**Crystals that contain mercury compared by formation energy and mean nearest-neighbour distance**

This section collects formation energy and mean nearest-neighbour distance for 15 crystals that contain mercury. The values are results of PBEsol calculations carried out with GPAW. Unlike the other columns, the mean atomic mass is taken from the formula and not from the calculations.

```json
[
  {"crystal": "CdHg2Te2S (Imm2)", "mean atomic mass (u)": 133.47, "formation energy (eV/atom)": -0.2610, "mean nearest-neighbour distance (Å)": 2.688},
  {"crystal": "Hg6Te5Se (Cm)", "mean atomic mass (u)": 160.04, "formation energy (eV/atom)": -0.1780, "mean nearest-neighbour distance (Å)": 2.754},
  {"crystal": "SrHgBr3 (R3c)", "mean atomic mass (u)": 105.58, "formation energy (eV/atom)": -1.4226, "mean nearest-neighbour distance (Å)": 2.999},
  {"crystal": "Mg3Hg5SeS7 (P3m1)", "mean atomic mass (u)": 86.20, "formation energy (eV/atom)": -0.6625, "mean nearest-neighbour distance (Å)": 2.506},
  {"crystal": "Zn2BeHg3Se6 (Cm)", "mean atomic mass (u)": 101.28, "formation energy (eV/atom)": -0.4049, "mean nearest-neighbour distance (Å)": 2.429},
  {"crystal": "HgTe (P6_3/mmc)", "mean atomic mass (u)": 164.09, "formation energy (eV/atom)": -0.0220, "mean nearest-neighbour distance (Å)": 2.809},
  {"crystal": "ZnBeHgS3 (P3m1)", "mean atomic mass (u)": 61.86, "formation energy (eV/atom)": -0.6226, "mean nearest-neighbour distance (Å)": 2.239},
  {"crystal": "Hg3TeSe2 (P6_3mc)", "mean atomic mass (u)": 147.89, "formation energy (eV/atom)": -0.1926, "mean nearest-neighbour distance (Å)": 2.689},
  {"crystal": "HgP2 (P4_32_12)", "mean atomic mass (u)": 87.51, "formation energy (eV/atom)": -0.0121, "mean nearest-neighbour distance (Å)": 2.286},
  {"crystal": "Hg2TeS (R3m)", "mean atomic mass (u)": 140.21, "formation energy (eV/atom)": -0.1577, "mean nearest-neighbour distance (Å)": 2.616},
  {"crystal": "Mg2HgAs2 (P3m1)", "mean atomic mass (u)": 79.81, "formation energy (eV/atom)": -0.3558, "mean nearest-neighbour distance (Å)": 2.722},
  {"crystal": "BeHg2SeS2 (P3m1)", "mean atomic mass (u)": 92.21, "formation energy (eV/atom)": -0.3584, "mean nearest-neighbour distance (Å)": 2.334},
  {"crystal": "GaCuHg2Se3S (Cc)", "mean atomic mass (u)": 100.43, "formation energy (eV/atom)": -0.3487, "mean nearest-neighbour distance (Å)": 2.413},
  {"crystal": "Zr3Hg (Pm-3n)", "mean atomic mass (u)": 118.57, "formation energy (eV/atom)": -0.2713, "mean nearest-neighbour distance (Å)": 2.840},
  {"crystal": "Zn3HgTeS3 (Cm)", "mean atomic mass (u)": 77.56, "formation energy (eV/atom)": -0.5109, "mean nearest-neighbour distance (Å)": 2.406}
]
```

Of all entries, ZnBeHgS3 shows the smallest mean nearest-neighbour distance, 2.239 Å, and SrHgBr3 the largest, 2.999 Å. There is a general tendency for the mean nearest-neighbour distance to be larger in crystals whose mean atomic mass is higher. Against this trend, Zn2BeHg3Se6 has a higher mean atomic mass than Mg2HgAs2 (101.28 u versus 79.81 u), and still the mean nearest-neighbour distance of Zn2BeHg3Se6 is smaller: 2.429 Å against 2.722 Å.